Calculated lattice parameter a, effective hole mass and formation energy of crystals of space group Pm

The table below gives the lattice parameter a, effective hole mass and formation energy of 7 crystals of space group Pm. All values were obtained from r2SCAN+D4 calculations carried out in the unnamed code.

| crystal | a (Å) | hole mass (mₑ) | formation energy (eV/atom) |
|---|---|---|---|
| In4Se3S | 6.91 | 0.3 | -0.69 |
| In4TeSe2S | 7.03 | 0.3 | -0.62 |
| Zn4Cd4TeSe3S4 | 7.14 | 0.3 | -0.80 |
| Zn8TeSe3S4 | 6.81 | 0.3 | -0.87 |
| Bi4SeS5 | 7.00 | 0.7 | -0.48 |
| BiSbP2O8 | 4.71 | 0.9 | -2.09 |
| BiSbAsPO8 | 4.74 | 0.9 | -1.75 |

Of the crystals considered, Zn4Cd4TeSe3S4 has the largest lattice parameter a, at 7.14 Å, whereas BiSbP2O8, at 4.71 Å, has the smallest. The formation energy and the lattice parameter a broadly increase together across the table. Bi4SeS5 and Zn4Cd4TeSe3S4 depart from this pattern: with -0.48 eV/atom against -0.80 eV/atom, Bi4SeS5 has the higher formation energy, yet its lattice parameter a of 7.00 Å is smaller than the 7.14 Å found for Zn4Cd4TeSe3S4. It should be borne in mind that some of these crystals are purely hypothetical, and calculations of this type do not reveal which of them can be made.